### Calculated values of minimum direct gaps for crystals that contain chlorine

We calculate the minimum direct gaps of 8 crystals that contain chlorine with PBE+D3 in VASP 6.6.1, and the table below gives the results. A relaxation with PBE+D3(BJ) provides the crystal structures for these calculations. The column of mean atomic masses needs no calculation, since the formula fixes it.

```
crystal     structure  minimum direct gap (eV)  mean atomic mass (u)
CuAuICl          Pmm2                     0.20                   106
NaAuICl          Pmm2                     1.24                    96
LiAuICl          Pmm2                     1.27                    92
Bi4BrCl3O4       Amm2                     2.53                    91
CuBiSCl2         Cmcm                     0.68                    75
MgCdCl4          C2/m                     4.10                    46
Mg2ZnCl6         C2/m                     4.66                    36
AlCl3            C2/m                     5.18                    33
```

In most cases, a higher mean atomic mass goes with a smaller minimum direct gap. LiAuICl and CuBiSCl2 go against this tendency: LiAuICl has the higher mean atomic mass (92 u against 75 u), yet its minimum direct gap is larger, 1.27 eV against 0.68 eV. Of all entries, AlCl3 shows the largest minimum direct gap (5.18 eV) and CuAuICl the smallest minimum direct gap (0.20 eV). The mean minimum direct gap comes to 0.90 eV for the 3 crystals that contain iodine and to 3.43 eV for the others.